# Crystals that contain magnesium and their computed Debye temperature, Young's modulus and bulk modulus

For 7 crystals that contain magnesium, the following table gives the Debye temperature, Young's modulus and bulk modulus. These values come from calculations with r2SCAN, carried out in VASP 6.6.1.

```
crystal            elastic Debye temperature (K)  Young's modulus (GPa)  bulk modulus (GPa)
MgCd (P4/mmm)                             175.70                  31.26                  49
MgHgTe2 (P-4m2)                           157.99                  36.66                  39
MgS (zinc blende)                         381.43                  57.84                  61
BaMgSi (P4/nmm)                           285.06                  62.81                  37
MgAl4CdO8 (F-43m)                         686.92                 228.83                 202
MgAlGaO4 (Imma)                           720.27                 247.74                 195
Mg2Al3GaO8 (R-3m)                         786.73                 262.54                 200
```

Of all the crystals in the table, MgAl4CdO8 has the highest bulk modulus, at 202 GPa, whereas BaMgSi has the lowest bulk modulus, at 37 GPa. A general trend links the two properties, in that a higher Debye temperature usually comes with a higher bulk modulus. BaMgSi and MgCd run against this tendency. BaMgSi has the higher Debye temperature (285.06 K against 175.70 K), while its bulk modulus of 37 GPa is lower than the 49 GPa of MgCd.